For 9 crystals of space group C2/m that contain phosphorus, the maximum zone-centre phonon frequency without LO shift and bulk modulus given below were calculated with MACE-MPA-0 using MACE 0.3.16.

```
crystal   max. phonon at Γ, no LO shift (cm⁻¹)  bulk modulus (GPa)
Nb2As3P                                 306.97                 150
Ni2AsP                                  323.91                 132
MoP2                                    332.47                 167
Co3Bi2P2                                339.00                  59
Ta2Nb5P7                                350.40                 140
TaNb3P4                                 369.06                 109
TaNb4P5                                 388.34                 147
Ta3Nb4P7                                393.66                 177
In4PIO4                                 559.23                  66
```

The table shows no clear relation between bulk modulus and maximum zone-centre phonon frequency without LO shift.